### Table of electron affinity, ionisation energy and band gap: films that contain oxygen

Calculations with HSE06@PBE in GPAW give the electron affinity, ionisation energy and band gap of the 9 films that contain oxygen collected in the table. The geometries were not relaxed with the method used here but beforehand with PBEsol.

| crystal | crystal structure | film | electron affinity (eV) | ionisation energy (eV) | band gap (eV) |
|---|---|---|---|---|---|
| Te3Se2O10(001) | – | 9 Å, Se at the surface | 3.4 | 7.20 | 3.808 |
| GeTe2O6(010) | P2_1/c | 13.8 Å | 3.8 | 7.83 | 4.022 |
| SiO2(001) | – | 9 Å, O at the surface | 3.9 | 9.48 | 5.545 |
| SnSiO4(100) | P-42_1m | 6.7 Å | 5.4 | 9.05 | 3.653 |
| Y3Al3Se2O7(11-20) | – | 8 Å, Se at the surface | 3.8 | 7.62 | 3.792 |
| Sn2PbO3(010) | P2_1/m | 5.9 Å | 3.4 | 5.00 | 1.621 |
| CaHfO2F2(11-20) | R3m | 3.7 Å | 1.3 | 7.05 | 5.772 |
| LiYO2(010) | P2_1/c | 6.1 Å | 1.5 | 5.79 | 4.307 |
| LiHC2O2(010) | P-1 | 4.7 Å | 2.9 | 7.19 | 4.289 |

- There is a tendency for electron affinity and ionisation energy to go together: a larger electron affinity generally comes with a higher ionisation energy.
- An exception is Sn2PbO3(010): its electron affinity is larger than that of CaHfO2F2(11-20) (3.4 eV against 1.3 eV), yet its ionisation energy is lower (5.00 eV against 7.05 eV).
- Looking down the column for electron affinity, we find the largest value for SnSiO4(100) (5.4 eV) and the smallest for CaHfO2F2(11-20) (1.3 eV).